A table of density and mean nearest-neighbour distance for crystals of space group I2_12_12_1 that contain sulfur

We begin with a table of 7 crystals of space group I2_12_12_1 that contain sulfur and their density and mean nearest-neighbour distance. The values come from calculations with PET-MAD-S 1.6, carried out in UPET. We should keep in mind that the mean atomic mass is taken from the formula. It is not a calculated result.

```
crystal  mean atomic mass (u)  density (g/cm³)  mean nearest-neighbour distance (Å)
InAgTeS                  95.6              5.5                                2.597
AlAuSeS                  83.7              6.2                                2.348
GaCuTeS                  73.2              5.3                                2.394
GaAgSeS                  72.2              5.2                                2.392
AlAgSeS                  61.5              4.5                                2.375
GeSeS                    61.2              3.9                                2.281
AlCuSeS                  50.4              4.2                                2.311
```

The mean nearest-neighbour distance ranges from 2.281 Å for GeSeS to 2.597 Å for InAgTeS. Crystals with a larger mean nearest-neighbour distance tend to have a higher mean atomic mass as well. GaAgSeS and AlAuSeS are one example that goes against this tendency. GaAgSeS has the larger mean nearest-neighbour distance (2.392 Å against 2.348 Å), but its mean atomic mass is lower: 72.2 u against 83.7 u. In AlCuSeS 2.311 Å, AlAgSeS 2.375 Å, AlAuSeS 2.348 Å, where only one element changes down a group, we might expect a steady trend in the mean nearest-neighbour distance, but there is none.